### Computed maximum atomic spin moment and Debye temperature across crystals of space group Pm-3m

The table lists the maximum atomic spin moment and Debye temperature of 7 crystals of space group Pm-3m. All values were calculated with PBE in VASP.

```
crystal,max. spin moment of an atom (μB),elastic Debye temperature (K)
ZnCo3C,0.4,568.8
TlCo3N,1.0,394.8
GaFe3C,1.2,531.4
V3InN4,1.2,634.9
SrCo3O4,2.6,318.5
Eu3CdO4,6.5,321.7
Ba3EuO4,6.6,314.7
```

A larger maximum atomic spin moment usually goes with a lower Debye temperature in this table. Not all pairs follow the trend. V3InN4 has a larger maximum atomic spin moment than TlCo3N (1.2 μB vs. 1.0 μB). Its Debye temperature is higher, though: 634.9 K vs. 394.8 K. The Debye temperature spans from 314.7 K for Ba3EuO4 to 634.9 K for V3InN4. Split the table by whether the crystals contain oxygen. The 3 that do have a mean Debye temperature of 318.3 K. The others have 532.5 K.